Calculated density of states near the Fermi level, degree of spin polarisation near the Fermi level and net spin moment per atom of crystals that contain cobalt

For this screening we calculated the density of states near the Fermi level, degree of spin polarisation near the Fermi level and net spin moment per atom of 10 crystals that contain cobalt using LAK as implemented in VASP, and the results are collected in the table. The crystal structures were relaxed beforehand with PBE. The column with the mean atomic mass needs no calculation, since it follows from the chemical formula.

```
crystal	DOS within 0.2 eV of the Fermi level (states/eV per atom)	degree of spin polarisation (%)	net moment per atom (μB)	mean atomic mass (u)
GdCo5 (P6/mmm)	1.156	69.34	2.5	75.32
Co5Pd (P-6m2)	0.702	67.95	1.6	66.85
CoNi2Pt (Pmmm)	0.755	65.07	1.0	92.85
Fe3Co3Pt2 (P-4m2)	0.625	63.78	1.9	91.81
CoCuHg2 (P4/mmm)	0.648	60.25	0.4	130.91
CoPt (R-3m)	0.705	59.35	1.1	127.01
ZrCo6Mo (Pmm2)	0.933	37.27	0.9	67.60
CoCu2Ag (Pmmm)	0.393	30.43	0.5	73.47
Al2CoCu (P4/mmm)	0.347	29.51	0.2	44.11
Co4Si3Ge (Pm)	0.252	4.39	0.3	49.08
```

- The highest degree of spin polarisation near the Fermi level belongs to GdCo5 and the lowest degree of spin polarisation near the Fermi level to Co4Si3Ge, with 69.34 % and 4.39 % respectively.
- The degree of spin polarisation near the Fermi level and the net spin moment per atom follow each other fairly well. A higher degree of spin polarisation near the Fermi level usually means a larger net spin moment per atom.
- Compare CoCuHg2 with ZrCo6Mo: the degree of spin polarisation near the Fermi level is higher for CoCuHg2 (60.25 % against 37.27 %), while the net spin moment per atom is smaller (0.4 μB against 0.9 μB).
- For the 3 entries that contain platinum, the mean degree of spin polarisation near the Fermi level comes to 62.73 %, while the remaining crystals average 42.73 %.